Calculated volume per atom, density and density of states near the Fermi level for 11 crystals of space group P-3m1 that contain tungsten (PBEsol, VASP 6.6.1).

```json
[
  {"crystal": "TiWN2", "volume per atom (Å³)": 9.69, "density (g/cm³)": 11.13, "DOS within 0.2 eV of the Fermi level (states/eV per atom)": 0.21},
  {"crystal": "AlWN2", "volume per atom (Å³)": 9.18, "density (g/cm³)": 10.80, "DOS within 0.2 eV of the Fermi level (states/eV per atom)": 0.23},
  {"crystal": "V3WN4", "volume per atom (Å³)": 8.80, "density (g/cm³)": 9.26, "DOS within 0.2 eV of the Fermi level (states/eV per atom)": 0.32},
  {"crystal": "ZrWMo2N4", "volume per atom (Å³)": 10.34, "density (g/cm³)": 10.50, "DOS within 0.2 eV of the Fermi level (states/eV per atom)": 0.38},
  {"crystal": "TaW2MoN4", "volume per atom (Å³)": 10.08, "density (g/cm³)": 14.42, "DOS within 0.2 eV of the Fermi level (states/eV per atom)": 0.42},
  {"crystal": "WMoN2", "volume per atom (Å³)": 9.89, "density (g/cm³)": 12.92, "DOS within 0.2 eV of the Fermi level (states/eV per atom)": 0.44},
  {"crystal": "ZrW2C3", "volume per atom (Å³)": 10.94, "density (g/cm³)": 12.52, "DOS within 0.2 eV of the Fermi level (states/eV per atom)": 0.44},
  {"crystal": "TaW2N3", "volume per atom (Å³)": 10.17, "density (g/cm³)": 16.08, "DOS within 0.2 eV of the Fermi level (states/eV per atom)": 0.48},
  {"crystal": "V3WAs4", "volume per atom (Å³)": 14.96, "density (g/cm³)": 8.83, "DOS within 0.2 eV of the Fermi level (states/eV per atom)": 0.54},
  {"crystal": "ZrTi2WN4", "volume per atom (Å³)": 10.29, "density (g/cm³)": 8.61, "DOS within 0.2 eV of the Fermi level (states/eV per atom)": 0.55},
  {"crystal": "Ta2W", "volume per atom (Å³)": 17.42, "density (g/cm³)": 17.34, "DOS within 0.2 eV of the Fermi level (states/eV per atom)": 1.10}
]
```

In crystals whose density of states near the Fermi level is higher, the volume per atom is mostly larger. The trend fails for WMoN2 and ZrWMo2N4. Although the density of states near the Fermi level of WMoN2 is higher (0.44 states/eV per atom, against 0.38 states/eV per atom), its volume per atom is smaller, at 9.89 Å³ against 10.34 Å³. Of all entries, Ta2W shows the largest volume per atom (17.42 Å³) and V3WN4 the smallest (8.80 Å³). Matching density of states near the Fermi level does not mean matching volume per atom here. V3WAs4 (0.54 states/eV per atom) has a volume per atom of 14.96 Å³, ZrTi2WN4 (0.55 states/eV per atom) one of 10.29 Å³. For the 8 entries that contain nitrogen, the mean volume per atom comes to 9.80 Å³, against 14.44 Å³ for the others.